**Crystals of space group R-3m, calculated formation energy and maximum atomic spin moment**

This table holds calculated values of the formation energy and maximum atomic spin moment for 12 crystals of space group R-3m. All calculations used PBE and were run in VASP 6.6.1.

\begin{tabular}{lrr}
\hline
crystal & formation energy (eV/atom) & max. spin moment of an atom (μB) \\
\hline
Mn2GaAg4Pb & 0.195 & 3.98 \\
CoRu4 & 0.155 & 1.40 \\
MnW3 & 0.099 & 1.69 \\
Co3Cu & 0.067 & 1.67 \\
Sr3Al7Fe2 & -0.197 & 2.14 \\
ScFe12B6 & -0.261 & 2.13 \\
YMg2Ni9 & -0.275 & 0.25 \\
CoAg2O2 & -0.569 & 0.16 \\
Y3Al7Ni2 & -0.585 & 0.00 \\
Ti6V2C5 & -0.656 & 0.00 \\
Y4Fe3Rh6Si5 & -0.844 & 0.99 \\
GaCuF4 & -1.802 & 0.10 \\
\hline
\end{tabular}

Mn2GaAg4Pb has the highest formation energy in the table, 0.195 eV/atom, and GaCuF4 the lowest, -1.802 eV/atom. The maximum atomic spin moment and the formation energy broadly follow each other in this table: where one is larger, the other is mostly higher. Compare Sr3Al7Fe2 and CoRu4: Sr3Al7Fe2 has a larger maximum atomic spin moment, 2.14 μB against 1.40 μB, and still its formation energy of -0.197 eV/atom is lower than the 0.155 eV/atom of CoRu4.